## Crystals of four elements compared by elastic constant C12, density and elastic constant C44

Listed below are 6 crystals of four elements together with their elastic constant C12, density and elastic constant C44, as calculated in VASP at the PBEsol level.

```
crystal     structure  C12 (GPa)  density (g/cm³)  C44 (GPa)
Sr2HfTiO6        P4mm      117.9             6.42       83.2
Sn3TeSeS         P3m1       28.2             6.13       51.0
GaIn5As3P3       P3m1       45.6             5.14       25.1
Cs2AgSbCl6      Fm-3m       21.5             3.99        8.8
CaAg2GeO4       I-42m       94.2             5.42        4.0
AlInCu2Se4      P-3m1       31.2             5.09        1.4
```

The density ranges from 3.99 g/cm³ for Cs2AgSbCl6 up to 6.42 g/cm³ for Sr2HfTiO6. As a general trend, a crystal with a higher density tends to have a higher elastic constant C44 too. Compare CaAg2GeO4 with GaIn5As3P3. The density is 5.42 g/cm³ for CaAg2GeO4 and 5.14 g/cm³ for GaIn5As3P3, so CaAg2GeO4 has the higher density, but its elastic constant C44 is lower: 4.0 GPa against 25.1 GPa.